## Crystals of space group Cmcm: calculated density and volume per atom

For 8 crystals of space group Cmcm we collect here the density and volume per atom, obtained from calculations with PBE in VASP. Unlike the other columns, the mean atomic mass is not calculated but read off from the formula.

```
crystal,density (g/cm³),mean atomic mass (u),volume per atom (Å³)
Cu2AuPdSn2,10.303,111.32,17.94
Ta3N5,9.769,76.61,13.02
VPb3N3,8.858,102.08,19.14
Ga2Tl2Te3S,6.490,120.38,30.80
Li2AgBi,6.295,82.68,21.81
YSc2In2N5,6.176,47.85,12.87
KFe2Se3,4.316,64.62,24.86
NaMgVO4,3.130,23.18,12.30
```

- Crystals with a higher mean atomic mass mostly show a larger volume per atom too, even if a few do not follow this pattern.
- One exception is Cu2AuPdSn2: its mean atomic mass of 111.32 u is higher than that of KFe2Se3 (64.62 u), but its volume per atom, 17.94 Å³, is smaller than the 24.86 Å³ of KFe2Se3.
- The volume per atom is largest for Ga2Tl2Te3S (30.80 Å³) and smallest for NaMgVO4 (12.30 Å³).